Results for crystals that contain gallium: band gap and Debye temperature

Using GPAW with r2SCAN, we computed band gap and Debye temperature for 16 crystals that contain gallium. The values follow.

```
crystal       structure  band gap (eV)  elastic Debye temperature (K)
Al3GaRu2             C2           0.17                          545.1
Al3GaOs2             C2           0.59                          468.3
Ga2AsP            P-4m2           1.55                          391.6
Ga2SiSe           I-42d           1.40                          338.4
AlGaIn2S6            R3           1.40                          338.2
Ga4Ge2SeS           I-4           0.99                          321.4
Ga4SiGeSe2          I-4           1.16                          320.7
Ga2CdGeAs4        I-42m           0.45                          307.4
Al3GaSb4             Pm           0.92                          288.3
Ga2AgAsS2         I-4m2           0.62                          283.3
GaIn3As4          P-43m           0.22                          268.9
Ga2TeSeS             Cc           2.25                          231.3
GaAuTe2           I-42d           0.00                          184.7
GaAgHg2Se2S2       Fmm2           0.35                          175.2
Cs2AlGaS4            C2           3.80                          165.0
CsGaS2             C2/c           3.76                          154.9
```

The Debye temperature and the band gap show no clear relation in this table. The Debye temperature spans from 154.9 K for CsGaS2 to 545.1 K for Al3GaRu2.